The following table holds calculated change in volume per atom, distance to the site's neighbours and gap between filled and empty levels for 8 point defects in crystals that contain silicon. The calculations used HSE06 and were run in VASP.

```
crystal,crystal structure,defect,change in volume (%),mean distance to neighbours (Å),gap between filled and empty levels (eV)
SiC2N4,Pn-3m,"Ga-doped, cell of 56 atoms",0.7,1.6796,1.2
Si2N2O,Cmc2_1,25% Ru,6.4,1.9110,2.4
Mg2Si2AsP3,C2,"Te-doped, cell of 64 atoms",0.6,2.7057,0.0
SiO2,rutile,"Pb-doped, cell of 48 atoms",4.5,2.0321,5.5
SiC,P6_3mc,16.7% Ge,11.2,2.4390,0.0
WSi2,P6_222,5.56% S,0.8,2.6319,0.0
Si,Cmcm,"Mo-doped, cell of 36 atoms",1.2,2.4514,0.8
Cu2HgSiTe4,I-42m,"Au-doped, cell of 40 atoms",-0.9,2.7335,0.0
```

In most cases, where the gap between filled and empty levels is larger, the distance to the site's neighbours is smaller. Pb-doped SiO2 and Ga-doped SiC2N4 depart from this pattern. The gap between filled and empty levels is larger for Pb-doped SiO2 (5.5 eV) than for Ga-doped SiC2N4 (1.2 eV), yet the distance to the site's neighbours of Pb-doped SiO2, at 2.0321 Å, is larger than the 1.6796 Å found for Ga-doped SiC2N4.